A table of volume per atom and formation energy for crystals of space group Cm

The values in the following table, the volume per atom and formation energy of 17 crystals of space group Cm, were obtained from MACE-MPA-0 calculations in MACE. The column with the mean atomic mass comes from the formula of each crystal, not from the calculations.

| crystal | volume per atom (Å³) | mean atomic mass (u) | formation energy (eV/atom) |
|---|---|---|---|
| YAl3Ga2N6 | 12.049 | 32.8 | -1.14 |
| Si5Ge2C3 | 13.897 | 32.2 | 0.11 |
| AlGaInSb2As | 29.675 | 88.3 | -0.20 |
| PtIr7SiGe7 | 15.841 | 129.8 | -0.40 |
| TiW3Si5 | 14.276 | 82.2 | -0.31 |
| YGa3N4 | 13.246 | 44.3 | -0.64 |
| Ti2CuW2 | 15.392 | 105.4 | 0.07 |
| Cu4SeSO10 | 12.958 | 32.8 | -0.90 |
| AlGaInSb3 | 31.759 | 96.1 | -0.14 |
| Si8GeSn3 | 24.079 | 54.5 | 0.11 |
| Ga3SbN4 | 13.441 | 48.4 | -0.06 |
| AlGa2Sb3As4P2 | 24.693 | 74.4 | -0.09 |
| Ge4SN4O | 14.817 | 39.5 | -0.35 |
| GeSnSb2Te5 | 33.708 | 119.2 | -0.14 |
| Ga3SbPN | 19.674 | 62.7 | -0.15 |
| LuYO3 | 13.633 | 62.4 | -3.70 |
| Na3Tl2Ag3Se4 | 28.587 | 93.1 | -0.53 |

Among these crystals, YAl3Ga2N6 has the smallest volume per atom, 12.049 Å³, and GeSnSb2Te5 the largest, 33.708 Å³. On the whole, the volume per atom is larger where the mean atomic mass is higher, although the rule is not strict. PtIr7SiGe7 and AlGaInSb2As provide a counterexample. The mean atomic mass of PtIr7SiGe7 is higher (129.8 u against 88.3 u), but the volume per atom of PtIr7SiGe7 is smaller (15.841 Å³ against 29.675 Å³).